Computed birefringence, minimum direct gap, mean nearest-neighbour distance and refractive index across crystals that contain oxygen

The table covers 10 crystals that contain oxygen. Each row gives birefringence, minimum direct gap, mean nearest-neighbour distance and refractive index as calculated with PBE, using VASP.

| crystal | birefringence, extraordinary less ordinary index | minimum direct gap (eV) | mean nearest-neighbour distance (Å) | long-wavelength refractive index |
|---|---|---|---|---|
| LiLaTi2O6 (P4/mmm) | −0.03 | 2.2 | 2.09 | 2.5 |
| LiLaSn2O6 (Fm-3m) | 0.00 | 1.4 | 2.20 | 2.1 |
| ScTaO4 (I-4m2) | −0.09 | 3.0 | 2.01 | 2.2 |
| Ba2HfO4 (I4/mmm) | 0.02 | 3.6 | 2.27 | 2.1 |
| Ba2YBiO6 (Fm-3m) | 0.00 | 2.0 | 2.32 | 2.2 |
| Na2MgC2O6 (R-3) | −0.17 | 4.5 | 1.56 | 1.6 |
| YAgO2 (P6_3/mmc) | −0.05 | 2.7 | 2.13 | 2.2 |
| ZrSnPb2O6 (P4mm) | −0.06 | 2.5 | 2.16 | 2.4 |
| K2ZrAlBO6 (R3m) | −0.14 | 3.5 | 1.83 | 1.8 |
| MgHfO3 (R3m) | −0.04 | 2.6 | 2.00 | 2.0 |

The mean nearest-neighbour distance ranges from 1.56 Å for Na2MgC2O6 up to 2.32 Å for Ba2YBiO6. I see a tendency for the mean nearest-neighbour distance to be larger in crystals whose birefringence is higher. Against this tendency, LiLaTi2O6 has a higher birefringence than ZrSnPb2O6 (-0.03 against -0.06) and yet a smaller mean nearest-neighbour distance (2.09 Å against 2.16 Å).

These calculations do not show whether all of these crystals can be made, and some of them exist only on paper.